### Defect formation energy and density of states near the Fermi level of point defects in crystals that contain indium

For 7 point defects in crystals that contain indium, the defect formation energy and density of states near the Fermi level given below were obtained from PBEsol calculations performed with GPAW.

| crystal | crystal structure | defect | defect formation energy (eV) | DOS within 0.4 eV of the Fermi level (states/eV per atom) |
|---|---|---|---|---|
| Y3InP4 | Pm-3m | Y-on-In antisite, cell of 32 atoms | -3.643 | 0.168 |
| InAu2Sn2Sb | P-4m2 | Sn-on-Sb antisite, cell of 24 atoms | -0.308 | 0.407 |
| Li2InIr | F-43m | Ir vacancy, cell of 31 atoms | 0.237 | 0.348 |
| Sr11Al4In3 | Fm-3m | In-on-Sr antisite (6-fold site), cell of 36 atoms | 0.675 | 0.724 |
| InNi2AuBi | P3m1 | Bi-on-Ni antisite (next to 3 Au, 3 Bi, 2 In and 3 Ni), cell of 30 atoms | 2.317 | 0.460 |
| ZrTiInC | P-6m2 | Ti interstitial, cell of 33 atoms | 3.923 | 0.478 |
| Nb12Al3In | Pmmm | Al vacancy (site 2 of 2), cell of 31 atoms | 4.040 | 1.242 |

The density of states near the Fermi level tends to be higher where the defect formation energy is higher, although the trend is not strict. Not all crystals follow this pattern. The defect formation energy is higher for the Ir vacancy in Li2InIr (0.237 eV) than for the Sn-on-Sb antisite in InAu2Sn2Sb (-0.308 eV), whereas the density of states near the Fermi level of the Ir vacancy in Li2InIr (0.348 states/eV per atom) is lower than that of the Sn-on-Sb antisite in InAu2Sn2Sb (0.407 states/eV per atom). Of all entries, the Al vacancy in Nb12Al3In shows the highest defect formation energy, 4.040 eV, and the Y-on-In antisite in Y3InP4 the lowest, -3.643 eV. Only neutral defects are treated, and their energies are referenced to the pure elements, with which atoms are exchanged.